## Computed quasiparticle mass enhancement, maximum instantaneous d-shell moment and Sommerfeld coefficient of crystals that contain hafnium

w2dynamics 1.1.5 on the bands of Quantum ESPRESSO 7.5 calculations at the PBEsol+DMFT level provide the quasiparticle mass enhancement, maximum instantaneous d-shell moment and Sommerfeld coefficient listed here for 9 crystals that contain hafnium. Relaxation of the structures had been done with r2SCAN in advance. The DMFT results are for the paramagnetic state at 600 K. No calculation is involved in the mean atomic mass, which is taken from the formula.

| crystal | mass enhancement | mean atomic mass (u) | max. instantaneous moment of a d shell (μB) | Sommerfeld coefficient γ (mJ/(K²·mol of atoms)) |
|---|---|---|---|---|
| HfNbIr6 (Fm-3m) | 1.00 | 178 | 1.695 | 1.27 |
| HfNiSi2 (Pmn2_1) | 1.04 | 73 | 0.974 | 0.73 |
| HfTa2NbN4 (Pmm2) | 1.04 | 86 | 1.579 | 1.10 |
| Hf5TiSi4 (P4/m) | 1.09 | 105 | 1.640 | 1.98 |
| Hf3TiN4 (Pmmm) | 1.13 | 80 | 1.465 | 0.93 |
| Hf2TiN (Cmmm) | 1.15 | 105 | 1.588 | 1.65 |
| HfTiSi (P4/nmm) | 1.22 | 85 | 1.653 | 2.48 |
| HfV3N4 (Pm-3m) | 2.19 | 48 | 1.925 | 4.13 |
| HfV3Co4 (Im-3m) | 2.28 | 71 | 2.061 | 13.15 |

The table shows a tendency for a larger Sommerfeld coefficient to go along with a larger quasiparticle mass enhancement. Not every pair follows this. For HfNbIr6, the Sommerfeld coefficient is larger than for Hf3TiN4 (1.27 mJ/(K²·mol of atoms) against 0.93 mJ/(K²·mol of atoms)), but the quasiparticle mass enhancement is smaller (1.00 against 1.13). Of all entries, HfV3Co4 has the largest quasiparticle mass enhancement, at 2.28, and HfNbIr6 the smallest, at 1.00.